The following values of substitution energy, change in volume per atom, distance to the site's neighbours and density of states near the Fermi level were calculated for 11 gold-doped crystals with r2SCAN, using the unnamed code.

```
crystal      crystal structure                      defect  substitution energy (eV)  change in volume (%)  mean distance to neighbours (Å)  DOS within 0.4 eV of the Fermi level (states/eV per atom)
VPt3                    I4/mmm  Au-doped, cell of 32 atoms                       0.5                 0.485                            2.783                                                      0.808
InPd3                   I4/mmm  Au-doped, cell of 32 atoms                       0.1                 0.549                            2.855                                                      0.423
Pt2Si3                P6_3/mmc  Au-doped, cell of 40 atoms                       1.9                 0.664                            2.611                                                      0.262
Ti2Pd                   I4/mmm  Au-doped, cell of 27 atoms                       0.4                 0.697                            2.759                                                      0.714
Al4NiPtIrRu               Pmmm  Au-doped, cell of 32 atoms                       1.8                 0.731                            2.818                                                      0.333
Ru                         fcc  Au-doped, cell of 27 atoms                       0.6                 0.965                            2.745                                                      0.977
Ni9Sn2Sb                P4/mmm  Au-doped, cell of 48 atoms                       0.9                 1.446                            2.691                                                      0.599
Co5NiS8                  F-43m  Au-doped, cell of 56 atoms                       1.3                 1.477                            2.351                                                      0.574
InNi3               Cu3Au type  Au-doped, cell of 32 atoms                       0.1                 1.857                            2.700                                                      0.749
WSi2                    I4/mmm  Au-doped, cell of 27 atoms                       3.0                 2.062                            2.667                                                      0.285
Ni3C                      R-3c  Au-doped, cell of 32 atoms                       1.6                 2.696                            2.127                                                      0.538
```

Where the density of states near the Fermi level is higher, the substitution energy is usually lower. Au-doped Ru and Au-doped InPd3 run against this tendency: Au-doped Ru has the higher density of states near the Fermi level (0.977 states/eV per atom against 0.423 states/eV per atom), yet its substitution energy is higher (0.6 eV against 0.1 eV).